The table lists the band gaps of 9 crystals of two elements, as calculated with G0W0@PBEsol in VASP 6.6.1. Prior to these calculations, the structures had been relaxed with PBE+D3(BJ). Unlike the other values, the mean atomic mass is obtained from the formula alone.

```
crystal	structure	mean atomic mass (u)	band gap (eV)
NbF5	I4/m	31.32	8.089
ZnCl2	R-3m	45.43	6.208
CrO3	Ama2	25.00	4.003
SiS2	P4_2/nmc	30.74	2.789
AuCl	I4_1/amd	116.21	2.071
SnS2	CdI2 type	60.94	1.952
MoSe2	R3m	84.63	1.020
Bi2S3	R-3m	102.83	0.893
Sb2S3	R-3m	67.94	0.393
```

A tendency is seen for the band gap to be smaller in crystals whose mean atomic mass is higher. AuCl does not follow this tendency. Compared with Sb2S3, it has the higher mean atomic mass (116.21 u against 67.94 u), but the larger band gap (2.071 eV against 0.393 eV). NbF5 and CrO3 also run counter to the tendency, since for NbF5 a higher mean atomic mass (31.32 u vs. 25.00 u for CrO3) is accompanied by a larger band gap (8.089 eV vs. 4.003 eV for CrO3). A mean band gap of 1.507 eV is found for the 4 crystals that contain sulfur, compared with 4.278 eV for the rest. Among the crystals listed, the band gap is largest for NbF5 at 8.089 eV and smallest for Sb2S3 at 0.393 eV.